## Calculated refractive index and band gap for crystals of space group P-62m

For 13 crystals of space group P-62m we calculated the refractive index and band gap with PBEsol in VASP 6.6.1, and the results are gathered in the table below.

```
crystal      long-wavelength refractive index  band gap (eV)
SrF2                                     1.57           6.77
SrCl2                                    1.84           4.65
BaCl2                                    1.85           4.39
Mg6SeS5                                  2.39           3.15
Sr2H3NO6                                 1.71           2.73
Ca2H3NO6                                 1.75           2.73
Mg4AsCl5                                 1.87           2.47
KO                                       1.62           2.23
Mg4AsBr3Cl2                              1.98           1.98
LiO                                      1.71           1.89
CsO                                      1.85           1.88
NaO                                      1.58           1.82
Mg4AsBr5                                 2.00           1.72
```

We could not find any clear connection between the band gap and the refractive index in these crystals. Splitting the table helps here: the 4 crystals that contain magnesium reach a mean refractive index of 2.06, and the remaining ones 1.72. The highest refractive index in the table belongs to Mg6SeS5 (2.39), and the lowest to SrF2 (1.57).

It should be kept in mind that some of these crystals exist only on paper, and calculations like these cannot show whether they can be made.